This table collects PBE results for the density of states near the Fermi level, defect formation energy and outward shift of the neighbours of 9 point defects in crystals that contain rhodium. I performed the calculations with the unnamed code.

```
crystal     crystal structure                                     defect  DOS within 0.4 eV of the Fermi level (states/eV per atom)  defect formation energy (eV)  mean outward shift of neighbours (Å)
CaRh2             cubic Laves        Rh-on-Ca antisite, cell of 24 atoms                                                      1.144                           3.2                                 −0.10
PtRh                   P4/mmm        Pt-on-Rh antisite, cell of 32 atoms                                                      1.644                           0.1                                  0.02
LiRh2Si2               P4/mbm        Li-on-Si antisite, cell of 30 atoms                                                      0.253                          −0.2                                  0.01
RhIr3O8                  P2/m  O vacancy (site 2 of 4), cell of 23 atoms                                                      0.538                           3.1                                 −0.07
Pd2Rh               CdI2 type        Rh-on-Pd antisite, cell of 27 atoms                                                      1.768                          −0.1                                 −0.02
LaLuRh6B4              P6/mmm  B vacancy (site 2 of 2), cell of 35 atoms                                                      0.402                           0.7                                  0.11
Li2Ga4PtRh               R-3m               Li vacancy, cell of 31 atoms                                                      0.355                           0.6                                 −0.12
RhRu3                   P-6m2               Rh vacancy, cell of 35 atoms                                                      0.986                           2.3                                 −0.02
LaRh3B2                P6/mmm        La-on-Rh antisite, cell of 36 atoms                                                      0.413                           3.3                                  0.31
```

No consistent trend links the density of states near the Fermi level to the outward shift of the neighbours among these crystals. Of all entries, the La-on-Rh antisite in LaRh3B2 has the largest outward shift of the neighbours (0.31 Å) and the Li vacancy in Li2Ga4PtRh the smallest (−0.12 Å).

Defect energies are given for neutral defects, with atoms exchanged with the pure elements.